Crystals of space group P3m1: formation energies

This entry lists 11 crystals of space group P3m1 together with their formation energies, which I obtained from PBEsol calculations in Quantum ESPRESSO. Mean atomic masses follow from the formulas and are given here only for comparison.

| crystal | formation energy (eV/atom) | mean atomic mass (u) |
|---|---|---|
| Si4Sn5C7 | 0.8404 | 49 |
| HgGeN2 | 0.5341 | 75 |
| Si5C | 0.2669 | 25 |
| AuSbSe2 | 0.0848 | 119 |
| GaInAsP3 | -0.0355 | 59 |
| Al2InAsP4 | -0.2036 | 46 |
| Zn6HgPbS8 | -0.6449 | 66 |
| Al2WMoN4 | -0.7456 | 49 |
| BaSrCdAs2 | -0.8238 | 97 |
| Sc5In3N8 | -1.1794 | 43 |
| Nb4VAlN6 | -1.1816 | 44 |

In this set the formation energy does not follow the mean atomic mass in any clear way. For the 3 entries that contain aluminium, the mean formation energy comes to -0.7103 eV/atom, compared with -0.1197 eV/atom for all others. Of all entries, Si4Sn5C7 comes out with the highest formation energy (0.8404 eV/atom), while Nb4VAlN6 has the lowest (-1.1816 eV/atom).